## The volume per atom and density of crystals of three elements

We consider here 15 crystals of three elements, whose volume per atom and density were computed with LDA in SIESTA and are listed in the table that follows. Unlike the other columns, the mean atomic mass is fixed by the formula alone and was not calculated.

| crystal | structure | volume per atom (Å³) | mean atomic mass (u) | density (g/cm³) |
|---|---|---|---|---|
| TiTa2W | Heusler | 16.3 | 148.40 | 15.15 |
| NiPtTe2 | R3m | 20.6 | 127.24 | 10.24 |
| PtWSe4 | Pmn2_1 | 20.3 | 115.80 | 9.49 |
| Li2PtH2 | I4/mmm | 9.2 | 42.20 | 7.61 |
| HfSiC2 | P3m1 | 12.8 | 57.65 | 7.50 |
| Sn2Pb3S5 | C2/m | 24.7 | 101.93 | 6.85 |
| Ga2SbN | Cm | 18.3 | 68.80 | 6.23 |
| BaSn2Sb2 | P-3m1 | 33.4 | 123.65 | 6.14 |
| In4SbAs3 | Pmm2 | 29.3 | 100.73 | 5.71 |
| In4As3P | Cm | 27.0 | 89.38 | 5.51 |
| Si3Ge3N8 | R-3m | 9.1 | 29.59 | 5.41 |
| Ga4As3P | Amm2 | 21.9 | 66.83 | 5.08 |
| B2SbN3 | Fmm2 | 10.9 | 30.90 | 4.69 |
| Li2ZnGe | F-43m | 13.5 | 37.97 | 4.69 |
| CrMoO6 | P4/mmm | 12.4 | 30.49 | 4.07 |

The mean atomic mass and the density broadly rise together: where the one is higher, the other is usually higher as well. Compare In4SbAs3 with Li2PtH2. With 100.73 u against 42.20 u, In4SbAs3 has a higher mean atomic mass, yet its density of 5.71 g/cm³ is lower than the 7.61 g/cm³ of Li2PtH2. Why should In4SbAs3 be less dense than Li2PtH2 when its atoms are heavier? The answer is the volume per atom, 29.3 Å³ for In4SbAs3 as against 9.2 Å³, which more than offsets the greater mass.